## Results for crystals that contain silicon: density, density of states near the Fermi level and volume per atom

I've put the density, density of states near the Fermi level and volume per atom of 9 crystals that contain silicon into the table below. The figures come from rev-vdW-DF2 calculations run in CP2K 2026.2. The mean atomic mass follows from the formula alone and needs no calculation of this kind.

<table>
<tr><th>crystal</th><th>density (g/cm³)</th><th>mean atomic mass (u)</th><th>DOS within 0.2 eV of the Fermi level (states/eV per atom)</th><th>volume per atom (Å³)</th></tr>
<tr><td>ZrSiSnS6 (P3m1)</td><td>3.90</td><td>48</td><td>0.3</td><td>20.348</td></tr>
<tr><td>Zr4Si3Ge (P2/m)</td><td>5.79</td><td>65</td><td>0.4</td><td>18.696</td></tr>
<tr><td>PtSiSnC (P3m1)</td><td>8.77</td><td>88</td><td>0.3</td><td>16.746</td></tr>
<tr><td>Si3Ge4C3 (R3m)</td><td>4.14</td><td>41</td><td>0.2</td><td>16.480</td></tr>
<tr><td>SiTeH2 (P4/mmm)</td><td>4.09</td><td>39</td><td>0.3</td><td>16.021</td></tr>
<tr><td>SiSnC2 (Pmm2)</td><td>4.63</td><td>43</td><td>0.3</td><td>15.301</td></tr>
<tr><td>WSiGe (I4mm)</td><td>10.77</td><td>95</td><td>0.2</td><td>14.624</td></tr>
<tr><td>HgSiB2C (Pmn2_1)</td><td>6.32</td><td>52</td><td>0.1</td><td>13.777</td></tr>
<tr><td>Si5C3 (Pm)</td><td>2.85</td><td>22</td><td>0.1</td><td>12.840</td></tr>
</table>

If you compare two crystals, the one with the larger volume per atom usually has the higher density of states near the Fermi level as well. There are exceptions, such as Si3Ge4C3 compared with SiSnC2. The volume per atom is larger for Si3Ge4C3, at 16.480 Å³ rather than 15.301 Å³, and yet the density of states near the Fermi level is lower, at 0.2 states/eV per atom rather than 0.3 states/eV per atom. The mean volume per atom is 15.029 Å³ for the 5 crystals that contain carbon and 17.422 Å³ for all the others. The volume per atom is largest for ZrSiSnS6, at 20.348 Å³, and smallest for Si5C3, at 12.840 Å³.